Calculated basal-plane Drude plasma energy, product of resistivity and mean free path and volume per atom of crystals of two elements

Table 1 lists the basal-plane Drude plasma energy, product of resistivity and mean free path and volume per atom of 19 crystals of two elements, calculated at the PBEsol level with the unnamed code.

<table>
<tr><th>crystal</th><th>structure</th><th>basal-plane Drude plasma energy (eV)</th><th>resistivity × mean free path (×10⁻¹⁶ Ω m²)</th><th>volume per atom (Å³)</th></tr>
<tr><td>TiGe</td><td>P6_3/mmc</td><td>1.5</td><td>51.4</td><td>20.8</td></tr>
<tr><td>Ti3N2</td><td>R-3m</td><td>2.3</td><td>22.1</td><td>10.9</td></tr>
<tr><td>Pt2Mo</td><td>I4/mmm</td><td>2.8</td><td>27.4</td><td>15.2</td></tr>
<tr><td>Hf3N2</td><td>R-3m</td><td>2.8</td><td>21.5</td><td>13.6</td></tr>
<tr><td>Mo2N</td><td>rutile</td><td>3.6</td><td>10.8</td><td>12.1</td></tr>
<tr><td>Zr2C</td><td>R-3m</td><td>4.2</td><td>15.0</td><td>16.8</td></tr>
<tr><td>Ti2Pd</td><td>P4/nmm</td><td>4.2</td><td>9.6</td><td>15.8</td></tr>
<tr><td>NbTe2</td><td>CdI2 type</td><td>4.3</td><td>15.3</td><td>25.5</td></tr>
<tr><td>Ta3C2</td><td>P-3m1</td><td>4.7</td><td>12.0</td><td>12.6</td></tr>
<tr><td>SrGa4</td><td>I4/mmm</td><td>5.4</td><td>22.3</td><td>20.5</td></tr>
<tr><td>Au2Sn</td><td>I4/mcm</td><td>5.5</td><td>12.1</td><td>20.9</td></tr>
<tr><td>W2N</td><td>I4_1/amd</td><td>5.9</td><td>8.3</td><td>11.9</td></tr>
<tr><td>AuPd</td><td>P4/mmm</td><td>6.8</td><td>9.1</td><td>15.7</td></tr>
<tr><td>Ru3Mo</td><td>P-6m2</td><td>7.3</td><td>5.5</td><td>13.8</td></tr>
<tr><td>Ru5Mo</td><td>P-6m2</td><td>7.5</td><td>5.5</td><td>13.7</td></tr>
<tr><td>Ga2Cu3</td><td>R-3m</td><td>7.8</td><td>10.5</td><td>12.8</td></tr>
<tr><td>InAg3</td><td>P-3m1</td><td>8.1</td><td>9.6</td><td>18.2</td></tr>
<tr><td>Ru2Mo</td><td>I4/mmm</td><td>8.4</td><td>4.3</td><td>14.1</td></tr>
<tr><td>Si3Sn</td><td>I4/mmm</td><td>14.3</td><td>4.2</td><td>17.6</td></tr>
</table>

The basal-plane Drude plasma energy ranges from 1.5 eV for TiGe to 14.3 eV for Si3Sn. A higher basal-plane Drude plasma energy mostly goes together with a smaller product of resistivity and mean free path. One departure from this trend involves SrGa4 and Mo2N: although the basal-plane Drude plasma energy of SrGa4 is higher (5.4 eV versus 3.6 eV), its product of resistivity and mean free path, 22.3 ×10⁻¹⁶ Ω m², is larger than that of Mo2N, 10.8 ×10⁻¹⁶ Ω m². Separating the 3 crystals that contain titanium from the rest gives mean basal-plane Drude plasma energies of 2.7 eV and 6.2 eV, respectively.